For 10 crystals of space group P3m1 that contain selenium, elastic constant C13 and volume per atom were computed at the Stillinger-Weber level using LAMMPS and are summarized in the table.

```
crystal,C13 (GPa),volume per atom (Å³)
Zn5CdTe5Se,37.3,28.22
Cd2HgSe3,32.2,27.84
Cd7HgSe8,30.7,27.74
Zn6Te3Se2S,51.6,25.16
Zn3Cd2HgSe6,35.9,25.15
Zn6Te2Se3S,51.4,24.31
Zn3CdSe4,37.7,23.92
Zn3Cd5SeS7,42.8,23.13
Zn3Hg3SeS5,59.3,22.85
Zn6TeSe2S3,62.9,22.50
```

- The elastic constant C13 ranges from 30.7 GPa for Cd7HgSe8 to 62.9 GPa for Zn6TeSe2S3.
- A larger volume per atom is mostly accompanied by a lower elastic constant C13.
- Compared with Zn3CdSe4, Zn6Te3Se2S has a larger volume per atom (25.16 Å³ against 23.92 Å³), while its elastic constant C13 is higher (51.6 GPa against 37.7 GPa).
- Crystals that contain cadmium (6 in total) show a mean elastic constant C13 of 36.1 GPa, compared with 56.3 GPa for the others.

Calculations of this type do not determine synthesisability. Several of the crystals considered may exist only on paper.